A table of maximum gap near the Fermi level, change in volume per atom and distance to the site's neighbours for chlorine-doped crystals

In this example we computed the maximum gap near the Fermi level, change in volume per atom and distance to the site's neighbours of 14 chlorine-doped crystals. Every calculation used PBEsol and was run in the unnamed code.

| crystal | crystal structure | defect | max. gap near the Fermi level (eV) | change in volume (%) | mean distance to neighbours (Å) |
|---|---|---|---|---|---|
| VAg3O4 | C2/c | Cl-doped, cell of 32 atoms | 0.6 | 3.8 | 2.26 |
| ZnO | wurtzite | Cl-doped, cell of 36 atoms | 0.7 | 3.8 | 2.39 |
| Zn2TeSe | P-4m2 | Cl-doped, cell of 32 atoms | 0.9 | 1.2 | 2.63 |
| CdAg2SiS4 | Pmn2_1 | Cl-doped, cell of 32 atoms | 0.9 | 3.0 | 2.13 |
| Ga2Se3 | Cc | Cl-doped, cell of 50 atoms | 1.0 | 0.9 | 2.53 |
| Zn5Cd2Se2S5 | R3m | Cl-doped, cell of 42 atoms | 1.1 | 1.2 | 2.64 |
| GaN | zinc blende | Cl-doped, cell of 32 atoms | 1.2 | 5.5 | 2.46 |
| SrTiO3 | P4/mmm | Cl-doped, +1.5% biaxial strain in the (001) plane, cell of 30 atoms | 1.9 | 4.2 | 2.35 |
| Ga2CdS4 | I-4 | Cl-doped, cell of 35 atoms | 1.9 | 2.0 | 2.56 |
| Zr3GeO8 | Cmmm | Cl-doped, cell of 24 atoms | 2.3 | 4.8 | 2.48 |
| MgSe | zinc blende | Cl-doped, cell of 54 atoms | 2.4 | −0.1 | 2.68 |
| CaTiGeO5 | C2/c | Cl-doped, cell of 32 atoms | 2.8 | 2.8 | 2.18 |
| Ba3SrTa2O9 | P6_3/m | Cl-doped, cell of 30 atoms | 3.3 | 2.1 | 3.02 |
| KHF2 | I4/mcm | Cl-doped, cell of 32 atoms | 5.9 | 5.3 | 1.65 |

- The change in volume per atom was largest for Cl-doped GaN at 5.5 % and smallest for Cl-doped MgSe at −0.1 %.
- When we sorted the crystals by change in volume per atom, the distance to the site's neighbours mostly went the other way: where the change in volume per atom was larger, the distance to the site's neighbours was usually smaller.
- The trend did not hold for every pair. Cl-doped GaN had the larger change in volume per atom (5.5 % against 3.0 %), yet its distance to the site's neighbours (2.46 Å) was larger than that of Cl-doped CdAg2SiS4 (2.13 Å).
- A second case that broke the pattern involved Cl-doped Zr3GeO8 and Cl-doped CaTiGeO5. For Cl-doped Zr3GeO8 we obtained a change in volume per atom of 4.8 % and a distance to the site's neighbours of 2.48 Å, and for Cl-doped CaTiGeO5 a change in volume per atom of 2.8 % and a distance to the site's neighbours of 2.18 Å. So Cl-doped Zr3GeO8 had the larger change in volume per atom, but its distance to the site's neighbours was larger.
- We split the table into two groups. The 4 crystals that contain selenium had a mean change in volume per atom of 0.8 %, and the rest had a mean of 3.7 %.